**Exercise on crystals of space group Cm: mean nearest-neighbour distance and maximum zone-centre phonon frequency without LO shift**

The table below lists the mean nearest-neighbour distance and maximum zone-centre phonon frequency without LO shift of 9 crystals of space group Cm, all calculated with PBEsol in GPAW 26.7.0.

```
crystal,mean nearest-neighbour distance (Å),"max. phonon at Γ, no LO shift (cm⁻¹)"
Ge5Te4S,2.723,231
Al2In3SbAs4,2.548,343
AlIn2Sb2P,2.531,406
SiGe3Sn2,2.495,369
Au2HgSiTe3S,2.457,478
Si2Ge3Sn,2.437,457
Si5Ge3,2.371,487
Si7Ge,2.358,501
Si3GeSnC3,1.999,723
```

Compare the maximum zone-centre phonon frequency without LO shift with the mean nearest-neighbour distance: where the first is higher, the second is usually smaller. Compare AlIn2Sb2P with SiGe3Sn2. Although AlIn2Sb2P has the higher maximum zone-centre phonon frequency without LO shift of the two (406 cm⁻¹ against 369 cm⁻¹), its mean nearest-neighbour distance of 2.531 Å is larger than the 2.495 Å of SiGe3Sn2. Among the crystals that contain silicon, 6 in number, the maximum zone-centre phonon frequency without LO shift averages 502 cm⁻¹. The other crystals average 327 cm⁻¹. The maximum zone-centre phonon frequency without LO shift is highest for Si3GeSnC3, at 723 cm⁻¹, and lowest for Ge5Te4S, at 231 cm⁻¹.